Computed formation energy and mean nearest-neighbour distance of crystals that contain oxygen

The table below lists the formation energy and mean nearest-neighbour distance of 12 crystals that contain oxygen, calculated with PBE in Quantum ESPRESSO 7.5.

```json
[
  {"crystal": "Ge2As2O", "structure": "Cmc2_1", "formation energy (eV/atom)": -0.359, "mean nearest-neighbour distance (Å)": 2.09},
  {"crystal": "InNiO3", "structure": "P6_3/mmc", "formation energy (eV/atom)": -1.120, "mean nearest-neighbour distance (Å)": 1.95},
  {"crystal": "MgZn3Cd2O6", "structure": "Cm", "formation energy (eV/atom)": -1.454, "mean nearest-neighbour distance (Å)": 2.03},
  {"crystal": "Li4GeO4", "structure": "Cmcm", "formation energy (eV/atom)": -1.979, "mean nearest-neighbour distance (Å)": 1.86},
  {"crystal": "Nb2ZnCdO7", "structure": "C2", "formation energy (eV/atom)": -2.148, "mean nearest-neighbour distance (Å)": 1.92},
  {"crystal": "NbMoO5", "structure": "I4mm", "formation energy (eV/atom)": -2.150, "mean nearest-neighbour distance (Å)": 1.88},
  {"crystal": "TiSi2SnO8", "structure": "Pmmm", "formation energy (eV/atom)": -2.272, "mean nearest-neighbour distance (Å)": 1.86},
  {"crystal": "Mg2HfSn2O8", "structure": "C2/m", "formation energy (eV/atom)": -2.278, "mean nearest-neighbour distance (Å)": 2.05},
  {"crystal": "CsHf2InO6", "structure": "P4/mmm", "formation energy (eV/atom)": -2.412, "mean nearest-neighbour distance (Å)": 2.22},
  {"crystal": "LaTiSO2", "structure": "P4/mmm", "formation energy (eV/atom)": -2.522, "mean nearest-neighbour distance (Å)": 2.25},
  {"crystal": "CaWO4", "structure": "I4_1/a", "formation energy (eV/atom)": -2.641, "mean nearest-neighbour distance (Å)": 1.92},
  {"crystal": "BaSrTi2O6", "structure": "I4mm", "formation energy (eV/atom)": -3.113, "mean nearest-neighbour distance (Å)": 2.08}
]
```

The mean nearest-neighbour distance and the formation energy show no clear relation in this table. At -0.359 eV/atom, the formation energy of Ge2As2O is the highest listed, whereas that of BaSrTi2O6, at -3.113 eV/atom, is the lowest.